# Computed volume per atom, band gap and density of selected crystals of space group P6_322

The following entries cover 6 crystals of space group P6_322. Their volume per atom, band gap and density are calculated values, obtained with WC in SIESTA 5.4.2. The mean atomic mass is not a calculated result but follows directly from the formula.

```
crystal   volume per atom (Å³)  band gap (eV)  density (g/cm³)  mean atomic mass (u)
MgNi2Te3                20.574           0.00              7.1                    87
GeO2                    17.300           3.10              3.3                    35
SiO2                    15.487           6.34              2.1                    20
Al5Mo                   15.255           0.00              4.2                    38
Cu5W                    12.148           0.00             11.4                    84
CO2                      8.820           5.64              2.8                    15
```

Moving one element down its group, as in CO2 5.64 eV, SiO2 6.34 eV, GeO2 3.10 eV, does not change the band gap in one direction throughout. On the whole, the density is lower where the band gap is larger.